This memo covers 12 crystals of 5 elements. For each one the table gives Debye temperature, elastic constant C33 and elastic constant C11, as calculated with MACE-MPA-0 in MACE.

\begin{tabular}{lrrr}
\hline
crystal & elastic Debye temperature (K) & C33 (GPa) & C11 (GPa) \\
\hline
LaScAlGaO6 (R3) & 577 & 271 & 316 \\
MgHfZnSiO6 (R3) & 507 & 218 & 310 \\
NaLiZrMoO6 (R3) & 494 & 174 & 166 \\
ScAlGaBiO6 (R3) & 475 & 195 & 277 \\
Ca4AlGa3Si4H4 (P3m1) & 450 & 80 & 130 \\
YMn6Si2Ge2Sn2 (P6/mmm) & 439 & 299 & 199 \\
Mn6ZnHgCN (P4/mmm) & 428 & 224 & 221 \\
BaSrZrPbO6 (P4\_2/mmc) & 427 & 245 & 217 \\
InCuGeSnO6 (R3) & 392 & 132 & 265 \\
Ga3B2SbAs3N3 (P31m) & 314 & 115 & 126 \\
Cu2SiGeAs2S2 (R3m) & 300 & 128 & 106 \\
BaSr2CaSb2O (I4mm) & 228 & 50 & 72 \\
\hline
\end{tabular}

For elastic constant C33, the range runs from 50 GPa for BaSr2CaSb2O up to 299 GPa for YMn6Si2Ge2Sn2. Sorting by elastic constant C33 mostly sorts by elastic constant C11 as well: crystals with a higher elastic constant C33 generally show a higher elastic constant C11. Compare YMn6Si2Ge2Sn2 with MgHfZnSiO6: YMn6Si2Ge2Sn2 has the higher elastic constant C33, 299 GPa against 218 GPa, and still its elastic constant C11 is lower, 199 GPa against 310 GPa.